## Computed band gaps for crystals that contain tungsten

In this section I turn to 6 crystals that contain tungsten. Their band gaps, as listed below, come from calculations with LDA that I carried out in Elk. The crystal structures used here had previously been relaxed with rev-vdW-DF2. The mean atomic mass is derived from the formula of each crystal and not from the calculations. Measured band gaps are usually larger than those obtained with LDA.

```
crystal     structure  mean atomic mass (u)  band gap (eV)
Ta2W2TeSe7       P3m1                117.50          0.000
W2Te3Se          P3m1                138.24          0.700
WTe2         P6_3/mmc                146.35          0.763
WS2          P6_3/mmc                 82.65          0.921
WSe2         P6_3/mmc                113.93          0.929
WO2          P6_3/mmc                 71.95          1.032
```

By and large, mean atomic mass and band gap run against each other in this table. Consider WTe2 and Ta2W2TeSe7. The mean atomic mass is 146.35 u for WTe2 and 117.50 u for Ta2W2TeSe7, so WTe2 has the higher mean atomic mass. Its band gap, however, is larger: 0.763 eV, as against 0.000 eV.

If I take only the 3 crystals that contain tellurium, the mean band gap comes to 0.488 eV. The remaining crystals give a mean of 0.961 eV. No crystal in the table exceeds WO2 in band gap (1.032 eV), and none falls below Ta2W2TeSe7 (0.000 eV).